For 8 crystals of two elements, the elastic constant C44, elastic constant C11 and c-axis lattice thermal conductivity at 300 K were calculated with PET-OMAD-S using UPET. The results are tabulated below.

| crystal | structure | C44 (GPa) | C11 (GPa) | c-axis lattice thermal conductivity at 300 K (W/(m K)) |
|---|---|---|---|---|
| SiC | wurtzite | 155.6 | 490.2 | 415 |
| SiO2 | P3_221 | 53.5 | 79.8 | 8 |
| Al4C3 | R-3m | 104.2 | 310.3 | 19 |
| Ge11Pb3 | R3m | 19.3 | 81.0 | 2 |
| BeO | wurtzite | 121.8 | 413.7 | 344 |
| SiC | P3m1 | 112.4 | 460.1 | 220 |
| AlAs | wurtzite | 29.5 | 121.9 | 58 |
| Si3Ge11 | R3m | 37.4 | 132.6 | 22 |

The elastic constant C44 mostly rose with the elastic constant C11 across the table. AlAs and SiO2 went against this tendency. AlAs had the higher elastic constant C11 (121.9 GPa against 79.8 GPa), yet its elastic constant C44 (29.5 GPa) was lower than that of SiO2 (53.5 GPa). Averaged over the 3 crystals that contain carbon, the elastic constant C44 was 124.1 GPa, against 52.3 GPa for the rest.